Listed below are 7 iodine-doped crystals that contain tellurium together with their change in volume per atom and substitution energy. These quantities were computed with r2SCAN, and the calculations were run in the unnamed plane-wave code.

```
crystal       crystal structure                     defect  change in volume (%)  substitution energy (eV)
CdHg2Te3                   P3m1  I-doped, cell of 24 atoms                   2.6                      0.18
PdTe                  NiAs type  I-doped, cell of 32 atoms                   0.8                      0.46
Cd3Hg3Te4Se2                 Cm  I-doped, cell of 24 atoms                   4.3                      0.56
Hf5Te4                     I4/m  I-doped, cell of 27 atoms                  -0.1                      1.06
Te                       P3_221  I-doped, cell of 27 atoms                   0.2                      0.29
HgTe                     P3_221  I-doped, cell of 24 atoms                  -0.6                      0.19
GeSb2Te4                    R3m  I-doped, cell of 28 atoms                   1.5                      0.30
```

In the present set, the change in volume per atom offers no clear indication of the substitution energy. The values of the substitution energy span the interval between 0.18 eV, found for I-doped CdHg2Te3, and 1.06 eV, found for I-doped Hf5Te4. All defects considered are neutral, with energies given relative to the pure elements as the source and sink of atoms.